# Data on crystals that contain oxygen: minimum direct gaps

Calculated with HLE17 in VASP 6.6.1, the minimum direct gaps of 10 crystals that contain oxygen are set out below. Before these calculations, the crystal structures were relaxed with HSE06. The column of mean atomic mass follows directly from each formula rather than from the calculations.

| crystal | structure | mean atomic mass (u) | minimum direct gap (eV) |
|---|---|---|---|
| Bi2SeO2 | I4/mmm | 105.8 | 1.7 |
| Ca2HfTiO6 | P4/mmm | 40.3 | 2.4 |
| Sr2HfTiO6 | P4/mmm | 49.8 | 2.4 |
| TaNO | P2_1/c | 70.3 | 2.4 |
| BaCu2O2 | I4_1/amd | 59.3 | 2.5 |
| Zr3TiO8 | I-42m | 37.5 | 3.6 |
| Sr2TaAlO6 | Fm-3m | 47.9 | 3.9 |
| ZrGeO4 | I4_1/a | 38.0 | 4.5 |
| GeO2 | I-42d | 34.9 | 4.8 |
| SiO2 | P3_221 | 20.0 | 7.4 |

Of the crystals listed, SiO2 has the largest minimum direct gap (7.4 eV) and Bi2SeO2 the smallest minimum direct gap (1.7 eV). There is a general tendency for a higher mean atomic mass to be accompanied by a smaller minimum direct gap. One departure from the tendency involves BaCu2O2 and Ca2HfTiO6. Although BaCu2O2 has the higher mean atomic mass of the two, at 59.3 u against 40.3 u, its minimum direct gap of 2.5 eV is larger than the 2.4 eV of Ca2HfTiO6.

These results say nothing about whether each crystal can be synthesised, and some of the structures exist only in theory.